**Calculated maximum zone-centre phonon frequency without LO shift and density of crystals of space group I4/mmm**

The values of maximum zone-centre phonon frequency without LO shift and density in this table are calculated, not measured. They come from PET-OMAD-S runs in UPET for 9 crystals of space group I4/mmm. The mean atomic mass is not a calculated result. It follows from the formula.

| crystal | mean atomic mass (u) | max. phonon at Γ, no LO shift (cm⁻¹) | density (g/cm³) |
|---|---|---|---|
| Y2Sc2BN5 | 34.86 | 1155.9 | 4.8 |
| Y2Sc2AlN5 | 36.47 | 796.2 | 5.0 |
| Y2Sc2GaN5 | 40.75 | 759.8 | 5.5 |
| Y2Sc2InN5 | 45.26 | 643.0 | 5.9 |
| TaAl2Cu | 74.61 | 336.0 | 8.2 |
| LaRu2Si2 | 79.44 | 380.8 | 7.6 |
| LaRu2As2 | 98.18 | 269.4 | 8.9 |
| LiAu2Sb2 | 128.88 | 181.1 | 8.8 |
| W2Mo | 154.54 | 247.7 | 16.5 |

Y2Sc2BN5 has the highest maximum zone-centre phonon frequency without LO shift in the table, at 1155.9 cm⁻¹. LiAu2Sb2 has the lowest, at 181.1 cm⁻¹. Where the mean atomic mass is higher, the maximum zone-centre phonon frequency without LO shift is mostly lower. LaRu2Si2 and TaAl2Cu do not fit the tendency. The mean atomic mass is 79.44 u for LaRu2Si2 and 74.61 u for TaAl2Cu. The maximum zone-centre phonon frequency without LO shift is 380.8 cm⁻¹ for LaRu2Si2 and 336.0 cm⁻¹ for TaAl2Cu, so the maximum zone-centre phonon frequency without LO shift of LaRu2Si2 is higher. Split the table into the 4 crystals that contain yttrium and the rest. The mean maximum zone-centre phonon frequency without LO shift is 838.7 cm⁻¹ for the first group and 283.0 cm⁻¹ for the second. In the series Y2Sc2BN5 1155.9 cm⁻¹, Y2Sc2AlN5 796.2 cm⁻¹, Y2Sc2GaN5 759.8 cm⁻¹, Y2Sc2InN5 643.0 cm⁻¹, one element moves down its group of the periodic table. The maximum zone-centre phonon frequency without LO shift falls at each step.